Calculated maximum shift of a host atom and gap between filled and empty levels of point defects in crystals that contain carbon

The table lists the maximum shift of a host atom and gap between filled and empty levels of 10 point defects in crystals that contain carbon, calculated with PBEsol in VASP 6.6.1.

```json
[
  {"crystal": "ScAlCO", "crystal structure": "P6_3mc", "defect": "Sc interstitial, cell of 33 atoms", "max. shift of a host atom (Å)": 0.245, "gap between filled and empty levels (eV)": 0.00},
  {"crystal": "Ba2Li2CS", "crystal structure": "P-6m2", "defect": "S vacancy, cell of 23 atoms", "max. shift of a host atom (Å)": 0.117, "gap between filled and empty levels (eV)": 0.09},
  {"crystal": "Si3SnC4", "crystal structure": "Cm", "defect": "Si vacancy (site 3 of 3), cell of 31 atoms", "max. shift of a host atom (Å)": 0.839, "gap between filled and empty levels (eV)": 0.00},
  {"crystal": "SnC", "crystal structure": "wurtzite", "defect": "O interstitial, cell of 37 atoms", "max. shift of a host atom (Å)": 0.552, "gap between filled and empty levels (eV)": 0.95},
  {"crystal": "HfSiC2", "crystal structure": "P6_3mc", "defect": "Si-on-C antisite (next to 3 Hf and 1 Si), cell of 32 atoms", "max. shift of a host atom (Å)": 0.626, "gap between filled and empty levels (eV)": 0.00},
  {"crystal": "ZrSiC2", "crystal structure": "R3m", "defect": "Si-on-Zr antisite, cell of 28 atoms", "max. shift of a host atom (Å)": 0.249, "gap between filled and empty levels (eV)": 1.20},
  {"crystal": "GeC", "crystal structure": "R3m", "defect": "C vacancy (site 5 of 5), cell of 29 atoms", "max. shift of a host atom (Å)": 0.114, "gap between filled and empty levels (eV)": 0.00},
  {"crystal": "SiC", "crystal structure": "R3m", "defect": "Si vacancy (site 5 of 5), cell of 39 atoms", "max. shift of a host atom (Å)": 0.323, "gap between filled and empty levels (eV)": 0.43},
  {"crystal": "Si5C3", "crystal structure": "P-43m", "defect": "C interstitial, cell of 33 atoms", "max. shift of a host atom (Å)": 0.678, "gap between filled and empty levels (eV)": 0.00},
  {"crystal": "C", "crystal structure": "P6_3/mmc", "defect": "C vacancy, cell of 47 atoms", "max. shift of a host atom (Å)": 0.111, "gap between filled and empty levels (eV)": 0.00}
]
```

The data show no systematic dependence of maximum shift of a host atom on gap between filled and empty levels.